The table contains 16 films that contain lithium together with their band gap, ionisation energy and electron affinity, which were calculated with PBEsol in GPAW 26.7.0. Before these calculations, all structures had been relaxed with PBE.

| crystal | crystal structure | film | band gap (eV) | ionisation energy (eV) | electron affinity (eV) |
|---|---|---|---|---|---|
| LiMgP(10-10) | P-62m | 5.7 Å | 0.299 | 3.94 | 3.64 |
| LiO2(001) | Pnnm | 5.3 Å | 0.364 | 4.62 | 4.26 |
| LiNbO2(11-20) | P6_3/mmc | 7.3 Å | 0.412 | 3.13 | 2.72 |
| LiCdAs(110) | half-Heusler | 6.7 Å | 0.530 | 4.35 | 3.82 |
| LiNbS3(11-20) | R3c | 12.6 Å | 0.907 | 6.10 | 5.19 |
| LiInO2(001) | I4_1/amd | 9.5 Å | 0.932 | 5.28 | 4.35 |
| LiBeAs(100) | – | 9 Å, Li at the surface | 1.052 | 4.27 | 3.22 |
| Li2SnN2(10-11) | P-3m1 | 5.1 Å | 1.120 | 3.87 | 2.75 |
| LiCuO(110) | I4/mmm | 12.0 Å | 1.585 | 3.98 | 2.39 |
| LiAg3Cl4(100) | C2/m | 6.4 Å | 1.944 | 5.91 | 3.97 |
| LiYNCl(11-20) | R3m | 7.0 Å | 2.033 | 3.71 | 1.68 |
| NaLiSe(110) | – | 10 Å, Li at the surface | 2.228 | 5.27 | 3.04 |
| Li4ICl3(10-10) | – | 14 Å, I at the surface | 3.383 | 5.71 | 2.33 |
| LiSi2N3(110) | Cmc2_1 | 9.2 Å | 3.611 | 5.54 | 1.93 |
| Li2BrCl(110) | P4/mmm | 16.0 Å | 5.342 | 6.75 | 1.40 |
| LiCl(10-10) | – | 14 Å, Cl at the surface | 5.665 | 7.48 | 1.82 |

Crystals with a larger electron affinity tended to have a smaller band gap. This did not hold for LiAg3Cl4(100) and LiNbO2(11-20). The electron affinity of LiAg3Cl4(100) was larger, 3.97 eV against 2.72 eV, yet its band gap was larger, 1.944 eV against 0.412 eV.

LiNbS3(11-20) and LiMgP(10-10) likewise went against the tendency. In our results LiNbS3(11-20) showed the larger electron affinity (5.19 eV versus 3.64 eV) together with a larger band gap (0.907 eV versus 0.299 eV). The band gap ranged from 0.299 eV for LiMgP(10-10) to 5.665 eV for LiCl(10-10). The mean band gap was 3.673 eV for the 5 crystals that contain chlorine and 1.185 eV for the remaining ones.